## Data set: Fermi velocity and mean nearest-neighbour distance of crystals of two elements

The table below collects the Fermi velocity and mean nearest-neighbour distance for 20 crystals of two elements. Every value comes from a PBEsol calculation carried out in Quantum ESPRESSO 7.5.

| crystal | structure | mean Fermi velocity (×10⁵ m/s) | mean nearest-neighbour distance (Å) |
|---|---|---|---|
| GaSb | R-3m | 12.874 | 2.55 |
| Li3As | Cu3Au type | 4.737 | 2.77 |
| VS | rock salt | 3.073 | 2.40 |
| BaAu2 | P6/mmm | 6.877 | 2.99 |
| Mn3N | P-6m2 | 3.377 | 2.05 |
| Au2Pt | Immm | 7.836 | 2.82 |
| CaLi2 | I4/mmm | 5.129 | 3.14 |
| Hf3Zn | Pmm2 | 2.174 | 2.97 |
| Ru3Mo | Cu3Au type | 5.106 | 2.69 |
| PtRh3 | P-6m2 | 3.512 | 2.67 |
| GeSn | NiAs type | 9.235 | 2.88 |
| CuPt | Pmmn | 3.555 | 2.56 |
| MgZn | Fd-3m | 11.517 | 2.81 |
| Li3La | Cu3Au type | 1.415 | 3.34 |
| NbRh | P4/mmm | 6.151 | 2.77 |
| LiAs | NiAs type | 6.141 | 2.48 |
| CoSi | rock salt | 4.527 | 2.30 |
| InNi3 | I4/mmm | 2.382 | 2.57 |
| RhMo | WC type | 4.931 | 2.71 |
| RuW | Imma | 3.200 | 2.61 |

In this table, the mean nearest-neighbour distance and the Fermi velocity show no clear relation to each other. A close match in mean nearest-neighbour distance does not imply a close match in Fermi velocity, as the comparison of GaSb and CuPt shows: their mean nearest-neighbour distances are 2.55 Å and 2.56 Å, their Fermi velocities 12.874 ×10⁵ m/s and 3.555 ×10⁵ m/s.